Calculations with PBE in VASP 6.6.1 give the volume per atom, formation energy and net spin moment per atom of 6 crystals that contain phosphorus. The table collects the results.

| crystal | volume per atom (Å³) | formation energy (eV/atom) | net moment per atom (μB) |
|---|---|---|---|
| Nb5Co4P4 (I4/m) | 13.41 | −0.83 | 0.00 |
| LuCo2P2 (I4/mmm) | 13.51 | −0.95 | 0.00 |
| HfCr2P12 (C2/c) | 15.99 | −0.38 | 0.15 |
| HfCo4P2 (P4_2/mnm) | 11.88 | −0.73 | 0.17 |
| Cr6As3P (Cmc2_1) | 14.07 | −0.12 | 0.40 |
| Mn5SiP3 (C2/c) | 12.76 | −0.24 | 0.83 |

On the whole, the formation energy is higher where the net spin moment per atom is larger. This is a tendency, not a law. Not every pair follows this. HfCo4P2 has a net spin moment per atom of 0.17 μB, and HfCr2P12 one of 0.15 μB. The formation energy of HfCo4P2 is lower, however, at −0.73 eV/atom compared with −0.38 eV/atom. The mean net spin moment per atom is 0.06 μB among the 3 crystals that contain cobalt. It is 0.46 μB among all other entries.